### Zinc-doped crystals that contain tin: distance to the site's neighbours, density of states near the Fermi level and substitution energy

The following table collects the distance to the site's neighbours, density of states near the Fermi level and substitution energy for 7 zinc-doped crystals that contain tin. Every entry comes from a calculation with r2SCAN in the unnamed code.

```
crystal        crystal structure                      defect  mean distance to neighbours (Å)  DOS within 0.4 eV of the Fermi level (states/eV per atom)  substitution energy (eV)
LiPd2Sn                  Heusler  Zn-doped, cell of 32 atoms                             2.68                                                      0.377                      0.42
AuSn                   NiAs type  Zn-doped, cell of 32 atoms                             2.83                                                      0.320                      0.29
NiCuPd4Sn2                  Pmmm  Zn-doped, cell of 32 atoms                             2.76                                                      0.432                      0.15
GaCu6Sn                    P-6m2  Zn-doped, cell of 48 atoms                             2.65                                                      0.270                      0.13
La3Co4Sn13                 Pm-3n  Zn-doped, cell of 40 atoms                             3.25                                                      0.371                      0.10
Cu3Sn                   P6_3/mmc  Zn-doped, cell of 24 atoms                             2.63                                                      0.273                     -0.16
CdCu2SnTe2Se2               Fmm2  Zn-doped, cell of 32 atoms                             2.58                                                      0.211                     -0.25
```

There is a clear tendency here: where the density of states near the Fermi level is higher, the distance to the site's neighbours is usually larger too. An exception appears with Zn-doped LiPd2Sn and Zn-doped AuSn. Although Zn-doped LiPd2Sn has the higher density of states near the Fermi level (0.377 states/eV per atom against 0.320 states/eV per atom), its distance to the site's neighbours of 2.68 Å is smaller than the 2.83 Å of Zn-doped AuSn. Likewise, compare Zn-doped NiCuPd4Sn2 with Zn-doped La3Co4Sn13. Although Zn-doped NiCuPd4Sn2 has the higher density of states near the Fermi level of the two (0.432 states/eV per atom against 0.371 states/eV per atom), its distance to the site's neighbours is smaller (2.76 Å against 3.25 Å). Zn-doped LiPd2Sn and Zn-doped La3Co4Sn13 are close in density of states near the Fermi level (0.377 states/eV per atom and 0.371 states/eV per atom) and still differ clearly in distance to the site's neighbours (2.68 Å and 3.25 Å). The distance to the site's neighbours ranges from 2.58 Å for Zn-doped CdCu2SnTe2Se2 up to 3.25 Å for Zn-doped La3Co4Sn13. These are neutral defects, and the energies count atoms as exchanged with the pure elements.